## Maximum atomic spin moment and formation energy across crystals that contain titanium, computed values

The table below lists the maximum atomic spin moment and formation energy of 15 crystals that contain titanium, all calculated with PBE in GPAW.

| crystal | structure | max. spin moment of an atom (μB) | formation energy (eV/atom) |
|---|---|---|---|
| HfTi2NbO8 | Pmmm | 0.21 | -2.9552 |
| HfTi2VO8 | Cmm2 | 0.92 | -2.8828 |
| La2TiFeO6 | Fm-3m | 3.59 | -2.7677 |
| Ti2NbVO8 | C222 | 1.56 | -2.7454 |
| Sr2TiRuO6 | P4/mmm | 0.49 | -2.4520 |
| TiV2WO8 | C2/m | 1.47 | -2.3877 |
| ScTi2AlO6 | P4/mmm | 0.97 | -2.0864 |
| TiIrO3 | R3c | 0.46 | -1.6012 |
| Sr2TiTaSe6 | P4/mmm | 0.12 | -1.1659 |
| Hf2TiMoSi2 | P2_1/m | 0.32 | -0.7165 |
| Ti3FeSi4 | R3 | 0.96 | -0.4613 |
| Ti4Ga2FeCo5 | Amm2 | 1.76 | -0.3708 |
| Ti3Al2Cu | P2/m | 0.28 | -0.2915 |
| KTiH3 | cubic perovskite | 1.19 | -0.0589 |
| Ti2Co3Ag | R-3m | 1.19 | 0.0013 |

In the maximum atomic spin moment column the two ends are La2TiFeO6 and Sr2TiTaSe6: La2TiFeO6 has the largest maximum atomic spin moment with 3.59 μB, and Sr2TiTaSe6 the smallest maximum atomic spin moment with 0.12 μB. The formation energy does not follow the maximum atomic spin moment in any clear way across these crystals.